Table of band gaps for crystals of two elements

The table lists the band gaps of 15 crystals of two elements, calculated with B3LYP in the unnamed code. The geometries were taken from an earlier relaxation with PBE. The column of mean atomic mass is derived from the chemical formula alone.

```
crystal    structure  band gap (eV)  mean atomic mass (u)
InN         wurtzite           0.92                 64.41
GaAs     zinc blende           1.12                 72.32
RuAs2           Pnnm           1.44                 83.64
OsAs2           Pnnm           1.66                113.36
FeAs2           Pnnm           1.70                 68.56
AlN          WC type           1.87                 20.49
CeO2          rutile           3.92                 57.37
AlN      zinc blende           5.24                 20.49
Sc2O3          P-3m1           5.41                 27.58
ZrO2        P4_2/mnm           5.46                 41.07
ZrO2        P4_2/nmc           5.98                 41.07
AlN         wurtzite           6.01                 20.49
AlN        rock salt           6.25                 20.49
AlN        NiAs type           6.66                 20.49
SiO2          rutile           7.45                 20.03
```

Values of the band gap range from 0.92 eV for InN to 7.45 eV for SiO2. Crystals with a higher mean atomic mass tend to have a smaller band gap, though not without exceptions.

The tendency does not hold for ZrO2 (P4_2/nmc) compared with AlN (WC type). With mean atomic mass values of 41.07 u and 20.49 u, their band gaps are 5.98 eV and 1.87 eV, so the band gap of ZrO2 (P4_2/nmc) is larger. Likewise, the tendency is not followed by OsAs2 and InN. A higher mean atomic mass is found for OsAs2 than for InN (113.36 u and 64.41 u, respectively), while the band gap of OsAs2, at 1.66 eV, is larger than that of InN, at 0.92 eV. Averaged over the 4 crystals that contain arsenic, the band gap is 1.48 eV. For the remaining crystals the average is 5.02 eV.